### Minimum direct gap, electron affinity and ionisation energy, calculated for films that contain arsenic

Below are 15 films that contain arsenic with their minimum direct gap, electron affinity and ionisation energy. All values were calculated with PBE+D3(BJ) using CP2K 2026.2. The crystal structures had been relaxed beforehand with PBE.

```
crystal             crystal structure                    film  minimum direct gap (eV)  electron affinity (eV)  ionisation energy (eV)
Ga3SbAs2(11-20)                  P3m1                   4.2 Å                     1.57                   3.682                    4.98
GaInSbAs(11-20)                   R3m                   8.8 Å                     0.74                   3.909                    4.65
GaInAsN(11-20)                   P3m1                   3.8 Å                     1.75                   3.632                    5.33
In2AsP(11-20)                     R3m                   4.3 Å                     1.71                   3.574                    5.28
Al3SbAsP(010)                    Imm2                   8.2 Å                     1.16                   4.288                    5.03
Al3In2Sb4As(11-20)                R3m                   6.7 Å                     0.38                   4.615                    4.88
In4CdAs4S(11-20)                  R3m                   4.3 Å                     1.57                   3.661                    5.23
Al2In3Sb3As2(100)                Imm2                   4.4 Å                     1.05                   3.895                    4.94
GaAs(110)                 zinc blende                  16.3 Å                     0.69                   4.058                    4.75
GaIn2SbAs2(11-20)                P3m1                   6.6 Å                     0.69                   4.394                    4.79
Ga2SbAs(11-20)                    R3m                   6.4 Å                     0.50                   4.618                    4.79
GaInAs2(11-20)                   P3m1                   8.4 Å                     1.15                   3.856                    5.00
Al4GaAs5(11-20)                   R3m                   4.1 Å                     2.05                   3.762                    5.64
Tl2AsP(110)                         –   9 Å, P at the surface                     0.35                   4.569                    4.92
Al3B3AsN5(11-20)                    –  9 Å, As at the surface                     1.68                   3.548                    5.01
```

As a tendency, a higher ionisation energy goes with a larger minimum direct gap. For Tl2AsP(110) and GaInSbAs(11-20) the order is different: Tl2AsP(110) has the higher ionisation energy (4.92 eV versus 4.65 eV), while its minimum direct gap (0.35 eV) is smaller than that of GaInSbAs(11-20) (0.74 eV).